## Effective hole mass and effective electron mass computed for crystals of three elements

The table below lists the effective hole mass and effective electron mass of 9 crystals of three elements, all calculated with r2SCAN+D4 in VASP 6.6.1. The crystal structures themselves had been relaxed beforehand with a different method, PBEsol.

```
crystal,structure,hole mass (mₑ),electron mass (mₑ)
InAlN2,R3m,0.42,0.2
Al2In3P5,I-4m2,0.28,0.3
CsAuCl3,I4/mmm,0.20,0.2
CsAuI3,I4/mmm,0.15,0.1
AlB4N5,R3m,0.96,0.5
Li5BrCl4,R-3m,0.86,0.5
Al4AsP3,R3m,0.42,0.3
Cu2AgBr3,I-4m2,0.62,0.2
LiCu3O2,R-3m,0.55,1.3
```

- On the whole, the effective hole mass goes up with the effective electron mass: where the effective electron mass is larger, the effective hole mass is mostly larger too.
- An example that does not fit is Al2In3P5, whose effective electron mass of 0.3 mₑ is larger than the 0.2 mₑ of Cu2AgBr3, while its effective hole mass, at 0.28 mₑ, is smaller than the 0.62 mₑ of Cu2AgBr3.
- Of the crystals in the table, AlB4N5 has the largest effective hole mass (0.96 mₑ) and CsAuI3 the smallest effective hole mass (0.15 mₑ).